r2SCAN calculations in the unnamed plane-wave code supplied the Debye temperature, density of states near the Fermi level and volume per atom of the 17 crystals of three elements in the following table.

```
crystal                    elastic Debye temperature (K)  DOS within 0.2 eV of the Fermi level (states/eV per atom)  volume per atom (Å³)
TaVC2 (P4/mmm)                                     713.4                                                      0.484                 10.18
TaMoN (P3m1)                                       385.7                                                      0.593                 12.84
V2FeW (Heusler)                                    471.6                                                      0.392                 13.00
FeNiPd2 (P4/mmm)                                   392.0                                                      0.624                 13.27
Ti2Ni3S2 (R-3m)                                    439.7                                                      0.805                 13.43
NiRuSi4 (P4/mmm)                                   433.6                                                      0.345                 13.86
AlCd2Cu5 (I4/mmm)                                  318.5                                                      0.230                 13.89
TiAl2Pt (Heusler)                                  400.3                                                      0.443                 14.93
BaPbO3 (cubic perovskite)                          388.6                                                      0.201                 15.82
NbWMo2 (Heusler)                                   411.2                                                      0.466                 16.17
TiTaAl2 (P4/mmm)                                   432.4                                                      0.598                 16.33
Ta2IrW (P4/mmm)                                    292.1                                                      0.584                 16.46
SrPdGe3 (I4mm)                                     272.9                                                      0.364                 20.68
Y3CuN (Pm-3m)                                      309.9                                                      1.276                 21.23
LuPtBi (half-Heusler)                              214.0                                                      0.049                 24.19
MgSn2Sb2 (R-3m)                                    224.1                                                      0.245                 28.45
Ac2ZnPb (Heusler)                                  142.3                                                      0.853                 33.29
```

The volume per atom and the Debye temperature broadly run against each other: crystals whose volume per atom is larger mostly have a lower Debye temperature. A departure from this is found for TiTaAl2 and TaMoN. Although the volume per atom of TiTaAl2 is larger (16.33 Å³ versus 12.84 Å³), its Debye temperature is higher (432.4 K versus 385.7 K). Dividing the table by whether the crystals contain tantalum gives a mean Debye temperature of 455.9 K for the 4 that do and 339.9 K for those that do not.